The table lists the density, band gap and mean nearest-neighbour distance of 15 crystals that contain bromine, calculated with r2SCAN in VASP. Mean atomic mass is derived from the formula, not from the calculations.

```
crystal             density (g/cm³)  mean atomic mass (u)  band gap (eV)  mean nearest-neighbour distance (Å)
BaBr2 (fluorite)              4.287                    99          5.209                                3.344
Rb3SbBr6 (Fm-3m)              3.315                    86          3.159                                3.119
Ca2BrN (R-3m)                 3.532                    44          2.779                                2.618
KSn2Br5 (I4/mcm)              4.326                    85          2.597                                2.889
Sr2BrN (R-3m)                 4.540                    67          2.269                                2.791
Rb2AgBiBr6 (Fm-3m)            4.478                    97          1.626                                3.037
Ba2PBr (R-3m)                 4.255                    96          1.510                                3.274
InBr (Cmcm)                   4.967                    97          1.273                                2.989
CuBr (wurtzite)               5.265                    72          0.932                                2.440
Cu3AgBr4 (P-43m)              5.262                    77          0.812                                2.489
Co2PBr (P-6m2)                6.677                    57          0.000                                2.340
Ta2Br (C2/m)                 12.561                   147          0.000                                2.682
AuBr (zinc blende)            7.782                   138          0.000                                2.677
K2PbBrF6 (Fm-3m)              3.538                    48          0.000                                2.419
La3GaBr3 (Pm-3m)              5.219                   104          0.000                                3.068
```

Most crystals with a larger band gap show a lower density. The tendency does not hold for Sr2BrN and K2PbBrF6. Although Sr2BrN has the larger band gap, 2.269 eV against 0.000 eV, its density of 4.540 g/cm³ is higher than the 3.538 g/cm³ of K2PbBrF6.